**Computed mean nearest-neighbour distance, net spin moment per atom and density for crystals of space group P3m1**

The table below collects the mean nearest-neighbour distance, net spin moment per atom and density for 8 crystals of space group P3m1, computed with PBEsol in VASP 6.6.1. One column doesn't come from the calculations at all. The mean atomic mass follows directly from each formula.

\begin{tabular}{lrrrr}
\hline
crystal & mean nearest-neighbour distance (Å) & mean atomic mass (u) & net moment per atom (μB) & density (g/cm³) \\
\hline
MnHgSe2 & 2.543 & 103 & 1.2 & 6.449 \\
Ti4MoAs4C & 2.467 & 60 & 0.1 & 6.661 \\
MnCrAsP & 2.366 & 53 & 0.9 & 6.460 \\
MnCrGeP & 2.307 & 53 & 0.4 & 7.085 \\
GdLuO3 & 2.237 & 76 & 1.4 & 9.691 \\
ZrHfCr2C2N2 & 2.135 & 53 & 0.4 & 8.315 \\
Co2SO & 1.947 & 41 & 0.4 & 5.710 \\
EuSiN2 & 1.877 & 52 & 1.7 & 6.417 \\
\hline
\end{tabular}

Of all the crystals here, MnHgSe2 gives the largest mean nearest-neighbour distance, 2.543 Å, and EuSiN2 the smallest mean nearest-neighbour distance, 1.877 Å. As a rough rule in this table, a higher mean atomic mass goes along with a larger mean nearest-neighbour distance, with some exceptions. One exception is GdLuO3 against MnCrAsP: GdLuO3 has the higher mean atomic mass (76 u against 53 u), yet its mean nearest-neighbour distance is smaller, 2.237 Å against 2.366 Å. Similar mean atomic mass doesn't mean similar mean nearest-neighbour distance, as MnCrAsP (53 u) and EuSiN2 (52 u) show with a mean nearest-neighbour distance of 2.366 Å and 1.877 Å respectively.